Computed surface energy, minimum direct gap and ionisation energy for a set of films with (11-20) faces

Listed: surface energy, minimum direct gap and ionisation energy of 18 films with (11-20) faces. All values were calculated with PBEsol in GPAW 26.7.0.

```json
[
  {"crystal": "SrPbF4(11-20)", "crystal structure": "R-3m", "film": "4.1 Å", "surface energy (J/m²)": 0.33, "minimum direct gap (eV)": 5.3, "ionisation energy (eV)": 6.6},
  {"crystal": "Zn3TeSeS(11-20)", "crystal structure": "P3m1", "film": "4.0 Å", "surface energy (J/m²)": 0.28, "minimum direct gap (eV)": 2.6, "ionisation energy (eV)": 5.7},
  {"crystal": "ScInPN(11-20)", "crystal structure": "R3m", "film": "5.6 Å", "surface energy (J/m²)": 0.81, "minimum direct gap (eV)": 1.1, "ionisation energy (eV)": 4.9},
  {"crystal": "KBiS2(11-20)", "crystal structure": "R-3m", "film": "8.2 Å", "surface energy (J/m²)": 0.36, "minimum direct gap (eV)": 2.0, "ionisation energy (eV)": 4.5},
  {"crystal": "NaTlF2(11-20)", "crystal structure": "R-3m", "film": "5.2 Å", "surface energy (J/m²)": 0.38, "minimum direct gap (eV)": 2.4, "ionisation energy (eV)": 4.9},
  {"crystal": "Al2AsP(11-20)", "crystal structure": "P3m1", "film": "3.9 Å", "surface energy (J/m²)": 0.71, "minimum direct gap (eV)": 2.2, "ionisation energy (eV)": 5.9},
  {"crystal": "Y2AlInN4(11-20)", "crystal structure": "P3m1", "film": "9.0 Å", "surface energy (J/m²)": 1.04, "minimum direct gap (eV)": 1.1, "ionisation energy (eV)": 3.8},
  {"crystal": "GeTe(11-20)", "crystal structure": "R3m", "film": "16.6 Å", "surface energy (J/m²)": 0.35, "minimum direct gap (eV)": 0.6, "ionisation energy (eV)": 4.7},
  {"crystal": "GaIn2Sb3(11-20)", "crystal structure": "P3m1", "film": "4.5 Å", "surface energy (J/m²)": 0.39, "minimum direct gap (eV)": 1.3, "ionisation energy (eV)": 4.9},
  {"crystal": "NaBiS2(11-20)", "crystal structure": "R-3m", "film": "6.0 Å", "surface energy (J/m²)": 0.69, "minimum direct gap (eV)": 0.5, "ionisation energy (eV)": 4.5},
  {"crystal": "AlInSbAs(11-20)", "crystal structure": "P3m1", "film": "10.8 Å", "surface energy (J/m²)": 0.52, "minimum direct gap (eV)": 0.9, "ionisation energy (eV)": 5.0},
  {"crystal": "ZnCdTe2(11-20)", "crystal structure": "P3m1", "film": "4.4 Å", "surface energy (J/m²)": 0.23, "minimum direct gap (eV)": 2.5, "ionisation energy (eV)": 5.6},
  {"crystal": "Al2CO(11-20)", "crystal structure": "P-6m2", "film": "8.6 Å", "surface energy (J/m²)": 1.35, "minimum direct gap (eV)": 2.4, "ionisation energy (eV)": 5.2},
  {"crystal": "GaBSb2(11-20)", "crystal structure": "R3m", "film": "8.0 Å", "surface energy (J/m²)": 0.52, "minimum direct gap (eV)": 0.7, "ionisation energy (eV)": 4.7},
  {"crystal": "Cd2TeS(11-20)", "crystal structure": "R3m", "film": "8.7 Å", "surface energy (J/m²)": 0.25, "minimum direct gap (eV)": 1.4, "ionisation energy (eV)": 5.5},
  {"crystal": "AlBAs2(11-20)", "crystal structure": "R3m", "film": "7.4 Å", "surface energy (J/m²)": 0.65, "minimum direct gap (eV)": 1.0, "ionisation energy (eV)": 5.1},
  {"crystal": "MgZnSe2(11-20)", "crystal structure": "R3m", "film": "4.1 Å", "surface energy (J/m²)": 0.38, "minimum direct gap (eV)": 2.7, "ionisation energy (eV)": 6.1},
  {"crystal": "GeSn2Te2Se(11-20)", "crystal structure": "P3m1", "film": "8.5 Å", "surface energy (J/m²)": 0.32, "minimum direct gap (eV)": 0.6, "ionisation energy (eV)": 4.6}
]
```

The ionisation energy ranges from 3.8 eV for Y2AlInN4(11-20) to 6.6 eV for SrPbF4(11-20). A tendency is seen for the ionisation energy to be higher in crystals whose minimum direct gap is larger. An exception is KBiS2(11-20): its minimum direct gap is larger than that of AlInSbAs(11-20) (2.0 eV against 0.9 eV), yet its ionisation energy is lower (4.5 eV against 5.0 eV). A mean ionisation energy of 5.8 eV is found for the 3 crystals that contain zinc, against 5.0 eV for the rest.